In this section we look at 14 crystals that contain silver, whose volume per atom, transverse speed of sound and Poisson's ratio were calculated with PET-OMat-S in UPET 0.3.1 and are given in the table below.

```
crystal             volume per atom (Å³)  transverse speed of sound (km/s)  Poisson's ratio
CuAgRh (P3m1)                      14.58                               2.3             0.34
AlCuAg (I4mm)                      14.70                               2.0             0.38
Zn3Ag3Ge2 (Pmm2)                   17.20                               1.2             0.43
CaLi2Ag3 (P-3m1)                   20.16                               1.7             0.31
GaAgTe2 (P-4m2)                    31.80                               1.7             0.32
Co6AgIr (P-6m2)                    12.23                               2.5             0.32
AgPSe (Pnma)                       23.41                               1.6             0.37
AgIrW2 (Pmm2)                      15.70                               2.4             0.32
AgGaS2 (P-4m2)                     22.04                               2.2             0.34
CdNi2Ag2Ge (P-6m2)                 15.40                               1.8             0.37
CaAgPt4 (Cmmm)                     19.59                               1.7             0.33
MnCuAgSiTe4 (I-4)                  29.25                               1.8             0.33
TiAl2Ag (I-4m2)                    16.46                               2.7             0.33
AgPN2 (I-42d)                      11.27                               3.7             0.30
```

Of the crystals in the table, AgPN2 has the highest transverse speed of sound, 3.7 km/s, and Zn3Ag3Ge2 the lowest, 1.2 km/s. In most cases, a crystal with a larger volume per atom has a lower transverse speed of sound, though this should be read as a tendency rather than a strict rule. MnCuAgSiTe4 is one case that doesn't fit. Its volume per atom of 29.25 Å³ is larger than the 17.20 Å³ of Zn3Ag3Ge2. Its transverse speed of sound of 1.8 km/s is higher than the 1.2 km/s of Zn3Ag3Ge2.